## Computed minimum direct gap, ionisation energy, electron affinity and mean nearest-neighbour distance for films that contain aluminium

We calculate minimum direct gap, ionisation energy, electron affinity and mean nearest-neighbour distance for 12 films that contain aluminium with r2SCAN, running the unnamed code, and list the results below.

```
crystal            crystal structure    film  minimum direct gap (eV)  ionisation energy (eV)  electron affinity (eV)  mean nearest-neighbour distance (Å)
AlGaIn3Sb5(11-20)                R3m   9.0 Å                      1.2                    4.86                    3.85                                 2.74
AlGaIn4As6(010)                   Cm   6.3 Å                      1.0                    5.08                    4.31                                 2.54
ZnAl4As4Se(11-20)                R3m   8.0 Å                      1.8                    5.67                    4.02                                 2.41
AlGaIn2P4(010)                    Cm  10.0 Å                      1.7                    5.59                    4.20                                 2.40
AlGa4P5(11-20)                   R3m   5.8 Å                      0.8                    5.72                    4.99                                 2.33
AlGa3InP5(11-20)                 R3m   3.9 Å                      2.4                    5.92                    3.64                                 2.31
Al2S3(10-10)                    R-3c   3.5 Å                      3.5                    6.55                    3.07                                 2.28
Cs3AlF6(110)                   Fm-3m   9.8 Å                      5.8                    6.96                    1.21                                 2.16
Sc3AlN4(010)                    C2/m   6.2 Å                      1.7                    3.60                    2.17                                 1.98
LiAlO2(11-20)                   R-3m  14.0 Å                      4.3                    6.06                    1.78                                 1.90
GaAlN2(11-20)                   P3m1   7.9 Å                      2.6                    5.86                    3.26                                 1.86
Al2O3(11-20)                     R3m   9.0 Å                      4.3                    6.96                    2.83                                 1.79
```

For the mean nearest-neighbour distance, AlGaIn3Sb5(11-20) leads the table with 2.74 Å, and Al2O3(11-20) comes last with 1.79 Å. The mean nearest-neighbour distance and the electron affinity tend to rise together here: a larger mean nearest-neighbour distance usually comes with a larger electron affinity. Not every pair follows the pattern. For AlGaIn3Sb5(11-20) and AlGa4P5(11-20), the mean nearest-neighbour distances are 2.74 Å and 2.33 Å, so AlGaIn3Sb5(11-20) has the larger mean nearest-neighbour distance, yet the electron affinities are 3.85 eV and 4.99 eV, and the electron affinity of AlGaIn3Sb5(11-20) is the smaller one.